For 10 crystals that contain lithium we compute the minimum optical phonon frequency, maximum zone-centre phonon frequency without LO shift and volume per atom with optB86b-vdW, using VASP 6.6.1, and collect the results in the table below.

| crystal | structure | min. optical phonon at Γ (cm⁻¹) | max. phonon at Γ, no LO shift (cm⁻¹) | volume per atom (Å³) |
|---|---|---|---|---|
| LiAl | Fd-3m | 269 | 363.27 | 16.1 |
| LiGa | Fd-3m | 167 | 359.02 | 15.0 |
| Li2ZnIr | F-43m | 161 | 427.01 | 13.3 |
| Li2CdIr | F-43m | 139 | 371.63 | 15.5 |
| LiMgAuPd | F-43m | 129 | 361.77 | 15.9 |
| LiIn | Fd-3m | 128 | 274.86 | 20.1 |
| LiCd2Pt | Heusler | 124 | 308.61 | 17.2 |
| LiMgHgPd | F-43m | 122 | 340.55 | 16.9 |
| LiIn2Pt | Heusler | 107 | 297.69 | 17.8 |
| LiPb | Fd-3m | 78 | 212.57 | 25.3 |

LiPb shows the largest volume per atom in the table (25.3 Å³), while Li2ZnIr shows the smallest (13.3 Å³). The maximum zone-centre phonon frequency without LO shift and the volume per atom largely run against each other: where the maximum zone-centre phonon frequency without LO shift is higher, the volume per atom is usually smaller.

One exception concerns LiAl and LiGa: LiAl has the higher maximum zone-centre phonon frequency without LO shift, 363.27 cm⁻¹ compared with 359.02 cm⁻¹, but its volume per atom, 16.1 Å³, is larger than the 15.0 Å³ of LiGa. In the series LiAl 16.1 Å³, LiGa 15.0 Å³, LiIn 20.1 Å³, one element descends its group, and the volume per atom rises at some steps and falls at others.